### Table of maximum zone-centre phonon frequency without LO shift and mean nearest-neighbour distance for crystals that contain gallium

The following table holds the maximum zone-centre phonon frequency without LO shift and mean nearest-neighbour distance of 10 crystals that contain gallium. The values come from calculations in SevenNet 0.13.0 with SevenNet-0.

```json
[
  {"crystal": "GaFe2Sb", "structure": "P2_1", "max. phonon at Γ, no LO shift (cm⁻¹)": 249.0, "mean nearest-neighbour distance (Å)": 2.47},
  {"crystal": "Li6GaIn5", "structure": "P3m1", "max. phonon at Γ, no LO shift (cm⁻¹)": 261.5, "mean nearest-neighbour distance (Å)": 2.90},
  {"crystal": "Ga3Co2", "structure": "P-4c2", "max. phonon at Γ, no LO shift (cm⁻¹)": 301.4, "mean nearest-neighbour distance (Å)": 2.34},
  {"crystal": "Ga2In3As3N2", "structure": "R3m", "max. phonon at Γ, no LO shift (cm⁻¹)": 494.6, "mean nearest-neighbour distance (Å)": 2.29},
  {"crystal": "CaGaAsO", "structure": "P6_3mc", "max. phonon at Γ, no LO shift (cm⁻¹)": 522.1, "mean nearest-neighbour distance (Å)": 2.14},
  {"crystal": "GaSbN2", "structure": "P3m1", "max. phonon at Γ, no LO shift (cm⁻¹)": 589.8, "mean nearest-neighbour distance (Å)": 2.03},
  {"crystal": "GaInGeO4", "structure": "R3m", "max. phonon at Γ, no LO shift (cm⁻¹)": 615.4, "mean nearest-neighbour distance (Å)": 2.03},
  {"crystal": "Mn4AlGaB4", "structure": "C2/m", "max. phonon at Γ, no LO shift (cm⁻¹)": 722.8, "mean nearest-neighbour distance (Å)": 2.00},
  {"crystal": "Al3Ga2BN6", "structure": "Cm", "max. phonon at Γ, no LO shift (cm⁻¹)": 864.8, "mean nearest-neighbour distance (Å)": 1.80},
  {"crystal": "Ga2SiO5", "structure": "Pnma", "max. phonon at Γ, no LO shift (cm⁻¹)": 1086.7, "mean nearest-neighbour distance (Å)": 1.72}
]
```

The maximum zone-centre phonon frequency without LO shift and the mean nearest-neighbour distance tend to move in opposite directions: where the maximum zone-centre phonon frequency without LO shift is higher, the mean nearest-neighbour distance is mostly smaller. Compared with GaFe2Sb, Li6GaIn5 has a higher maximum zone-centre phonon frequency without LO shift (261.5 cm⁻¹ against 249.0 cm⁻¹) but a mean nearest-neighbour distance that is larger (2.90 Å against 2.47 Å). This pair runs against the tendency.